For 9 crystals that contain rubidium, the table gives the band gap and effective electron mass obtained from PBE calculations in VASP 6.6.1. All calculations start from structures previously relaxed with PBEsol. From the formula alone follows the mean atomic mass, which is therefore not a calculated quantity.

```
crystal             mean atomic mass (u)  band gap (eV)  electron mass (mₑ)
Rb2ZnF4 (I4/mmm)                   44.62          4.452               0.488
CsRbCa2I6 (P4/mmm)                105.99          3.674               0.494
RbGeCl3 (P2_1/m)                   52.89          3.600               1.049
Rb2CuBiCl6 (P-3m1)                 65.62          2.009               0.642
Rb2CuSbCl6 (P-3m1)                 56.89          1.872               0.625
CsRbO2 (Imm2)                      62.59          1.853               0.595
Rb2GeSe3 (C2/m)                    80.08          1.479               0.958
Rb2CuAsCl6 (P-3m1)                 52.21          1.478               0.594
RbTiCuN2 (P-4m2)                   44.98          0.906               0.434
```

Of all entries, Rb2ZnF4 shows the largest band gap and RbTiCuN2 the smallest, with 4.452 eV and 0.906 eV respectively. No clear link between the mean atomic mass and the band gap appears among these crystals. Nearly equal in mean atomic mass, at 52.89 u and 52.21 u, RbGeCl3 and Rb2CuAsCl6 still differ clearly in band gap, at 3.600 eV and 1.478 eV. For Rb2CuAsCl6 1.478 eV, Rb2CuSbCl6 1.872 eV, Rb2CuBiCl6 2.009 eV, which differ only in one element taken further down its group, the band gap goes up at each step.